A table of films that contain antimony with their surface energy and density of states near the Fermi level

The table lists 6 films that contain antimony with their surface energy and density of states near the Fermi level, calculated with r2SCAN+rVV10 in the unnamed code.

```json
[
  {"crystal": "NiSb2(010)", "crystal structure": "Pnnm", "film": "6.3 Å", "surface energy (J/m²)": 1.1, "DOS within 0.2 eV of the Fermi level (states/eV per atom)": 0.832},
  {"crystal": "ThSb(001)", "crystal structure": "rock salt", "film": "18.9 Å", "surface energy (J/m²)": 0.8, "DOS within 0.2 eV of the Fermi level (states/eV per atom)": 0.738},
  {"crystal": "InCu2Sb(11-20)", "crystal structure": "P-6m2", "film": "6.3 Å", "surface energy (J/m²)": 1.1, "DOS within 0.2 eV of the Fermi level (states/eV per atom)": 0.515},
  {"crystal": "Cu3SbTe4(100)", "crystal structure": "I-42m", "film": "15.1 Å", "surface energy (J/m²)": 0.6, "DOS within 0.2 eV of the Fermi level (states/eV per atom)": 0.480},
  {"crystal": "In2AuSb3(010)", "crystal structure": "Imm2", "film": "14.0 Å", "surface energy (J/m²)": 0.5, "DOS within 0.2 eV of the Fermi level (states/eV per atom)": 0.395},
  {"crystal": "Rb2SbCl6(111)", "crystal structure": "Fm-3m", "film": "11.7 Å", "surface energy (J/m²)": 0.2, "DOS within 0.2 eV of the Fermi level (states/eV per atom)": 0.366}
]
```

Crystals with a higher density of states near the Fermi level mostly have a higher surface energy as well. The tendency does not hold for ThSb(001) and InCu2Sb(11-20). Although ThSb(001) has the higher density of states near the Fermi level, 0.738 states/eV per atom compared with 0.515 states/eV per atom, its surface energy of 0.8 J/m² is lower than the 1.1 J/m² of InCu2Sb(11-20).